# Films with (010) faces that contain oxygen: calculated minimum direct gap, ionisation energy and electron affinity

This table holds calculated values, not measured ones: the minimum direct gap, ionisation energy and electron affinity of 7 films with (010) faces that contain oxygen, obtained with HSE06 in the unnamed code. Before these calculations, I relaxed the crystal structures with PBEsol.

<table>
<tr><th>crystal</th><th>crystal structure</th><th>film</th><th>minimum direct gap (eV)</th><th>ionisation energy (eV)</th><th>electron affinity (eV)</th></tr>
<tr><td>TiO2(010)</td><td>Pnma</td><td>7.5 Å</td><td>5.0</td><td>8.82</td><td>3.9</td></tr>
<tr><td>GeTe2O6(010)</td><td>P2_1/c</td><td>13.8 Å</td><td>3.9</td><td>7.67</td><td>3.8</td></tr>
<tr><td>TiSiN2O(010)</td><td>Cc</td><td>11.6 Å</td><td>3.1</td><td>5.94</td><td>2.9</td></tr>
<tr><td>Na2GaCoO4(010)</td><td>C2/m</td><td>5.9 Å</td><td>3.0</td><td>5.36</td><td>2.4</td></tr>
<tr><td>MgZnO2(010)</td><td>C2/m</td><td>6.0 Å</td><td>2.6</td><td>5.73</td><td>3.2</td></tr>
<tr><td>ScIn2Cu3O6(010)</td><td>C2/m</td><td>9.8 Å</td><td>1.8</td><td>4.90</td><td>3.1</td></tr>
<tr><td>PbO2(010)</td><td>–</td><td>15 Å, O at the surface</td><td>1.1</td><td>8.53</td><td>7.5</td></tr>
</table>

A higher ionisation energy usually goes with a larger electron affinity here. Compare TiO2(010) with PbO2(010). Although TiO2(010) has the higher ionisation energy, 8.82 eV against 8.53 eV, its electron affinity of 3.9 eV is smaller than that of PbO2(010), 7.5 eV.